## Arsenic-doped crystals that contain indium: distance to the site's neighbours, density of states near the Fermi level and change in volume per atom

What follows are calculated distance to the site's neighbours, density of states near the Fermi level and change in volume per atom for 6 arsenic-doped crystals that contain indium. I did the calculations in the unnamed code at the r2SCAN level.

```
crystal     crystal structure                      defect  mean distance to neighbours (Å)  DOS within 0.4 eV of the Fermi level (states/eV per atom)  change in volume (%)
In                     I4/mmm  As-doped, cell of 32 atoms                            3.273                                                      0.403                -0.731
In4Te3                   R-3m  As-doped, cell of 28 atoms                            3.129                                                      0.375                 0.146
GaIn3GeTe5               Imm2  As-doped, cell of 30 atoms                            2.785                                                      0.367                -1.694
In3Au2Sn                  R3m  As-doped, cell of 24 atoms                            2.834                                                      0.338                -1.249
ScGa2InSe6              P-3m1  As-doped, cell of 30 atoms                            2.429                                                      0.260                 0.449
ScInTe2                   R3m  As-doped, cell of 28 atoms                            2.747                                                      0.130                -1.954
```

I get the highest density of states near the Fermi level for As-doped In (0.403 states/eV per atom) and the lowest density of states near the Fermi level for As-doped ScInTe2 (0.130 states/eV per atom). There is a loose tendency for crystals with a larger distance to the site's neighbours to have a higher density of states near the Fermi level too. As-doped In3Au2Sn and As-doped GaIn3GeTe5 don't fit the trend. Although As-doped In3Au2Sn has the larger distance to the site's neighbours (2.834 Å versus 2.785 Å), its density of states near the Fermi level is lower: 0.338 states/eV per atom against 0.367 states/eV per atom.